Unnamed-code calculations at the LDA level provide the surface energy, work function and maximum atomic spin moment listed here for 7 films that contain iron.

| crystal | crystal structure | film | surface energy (J/m²) | work function (eV) | max. spin moment of an atom (μB) |
|---|---|---|---|---|---|
| NaFeO2(11-20) | R-3m | 8.6 Å | 1.36 | 3.36 | 2.3 |
| TiFe2(10-10) | P6_3/mmc | 4.0 Å | 3.28 | 4.34 | 1.9 |
| Li2FeNiO4(100) | I-4m2 | 3.9 Å | 0.86 | 4.77 | 2.5 |
| Fe3CoB2(110) | Fmm2 | 3.5 Å | 3.35 | 4.79 | 2.2 |
| FeCo2Pt(010) | C2/m | 6.4 Å | 2.79 | 4.91 | 2.8 |
| FeCoNi(010) | Imm2 | 3.5 Å | 3.07 | 5.08 | 2.6 |
| Fe3CoNiPt(11-20) | P3m1 | 7.9 Å | 2.62 | 5.29 | 2.7 |

As a rule, a larger work function goes with a larger maximum atomic spin moment in this table, though not in every case. Not every pair follows this. For TiFe2(10-10), the work function is larger than for NaFeO2(11-20) (4.34 eV against 3.36 eV), but the maximum atomic spin moment is smaller (1.9 μB against 2.3 μB). The largest maximum atomic spin moment in the table belongs to FeCo2Pt(010) (2.8 μB), the smallest to TiFe2(10-10) (1.9 μB).